Crystals of 5 elements: density and mean nearest-neighbour distance

For this table I ran UPET 0.3.1 with PET-MAD-S 1.6 on 9 crystals of 5 elements and took their density and mean nearest-neighbour distance from the output.

```
crystal,structure,density (g/cm³),mean nearest-neighbour distance (Å)
TaNbW2S2O6,Cm,8.44,2.07
Zn8Cd2TeSeS8,Pm,4.60,2.37
CsKTlAgCl6,P4/nmm,3.96,2.84
MgCdSiGeO6,R3,5.52,1.87
AlGaIn2B2As6,Cm,5.25,2.25
ScGeBiTe2S2,Imm2,5.41,2.58
ZnCu2GeTe2Se2,P1,5.76,2.46
AlGa2InSb2As2,Pm,5.14,2.55
LaTiAlPbO6,P4_2/mmc,7.47,2.08
```

There is a loose tendency for crystals with a higher density to have a smaller mean nearest-neighbour distance. I'd point out ScGeBiTe2S2 and Zn8Cd2TeSeS8 as a counterexample. ScGeBiTe2S2 has a density of 5.41 g/cm³ and Zn8Cd2TeSeS8 one of 4.60 g/cm³, while their mean nearest-neighbour distances are 2.58 Å and 2.37 Å, so the mean nearest-neighbour distance of ScGeBiTe2S2 is larger.

A further case is ZnCu2GeTe2Se2 compared with AlGaIn2B2As6. With 5.76 g/cm³ against 5.25 g/cm³, ZnCu2GeTe2Se2 has a higher density, though its mean nearest-neighbour distance is larger, at 2.46 Å for ZnCu2GeTe2Se2 and 2.25 Å for AlGaIn2B2As6. The density ranges from 3.96 g/cm³ for CsKTlAgCl6 up to 8.44 g/cm³ for TaNbW2S2O6. Keep in mind that a calculation like this does not show whether each crystal can be made, and a few exist only on paper.